### Minimum optical phonon frequency and density of states near the Fermi level: results for crystals of space group I4mm

For 10 crystals of space group I4mm, minimum optical phonon frequency and density of states near the Fermi level were calculated with PBE using VASP. The results are listed below.

| crystal | min. optical phonon at Γ (cm⁻¹) | DOS within 0.2 eV of the Fermi level (states/eV per atom) |
|---|---|---|
| AlWBi | 113 | 0.3 |
| SrCo2SeC | 100 | 0.7 |
| LaAl3Cu | 105 | 0.3 |
| LaAl3Pt | 75 | 0.5 |
| LaAl3Ag | 88 | 0.3 |
| LaAl3Au | 78 | 0.3 |
| LaIrPb3 | 40 | 0.4 |
| LaAl3Pd | 87 | 0.5 |
| LaAl3Ni | 98 | 0.6 |
| CaFe2AsP | 172 | 0.5 |

- CaFe2AsP has the highest minimum optical phonon frequency, 172 cm⁻¹, and LaIrPb3 the lowest, 40 cm⁻¹.
- Knowing minimum optical phonon frequency gives no clear indication of density of states near the Fermi level for these crystals.
- For LaAl3Ag and LaAl3Pd, minimum optical phonon frequency is nearly equal at 88 cm⁻¹ and 87 cm⁻¹, while density of states near the Fermi level differs clearly, 0.3 states/eV per atom against 0.5 states/eV per atom.
- Down the group, minimum optical phonon frequency falls at each step: LaAl3Ni 98 cm⁻¹, LaAl3Pd 87 cm⁻¹, LaAl3Pt 75 cm⁻¹.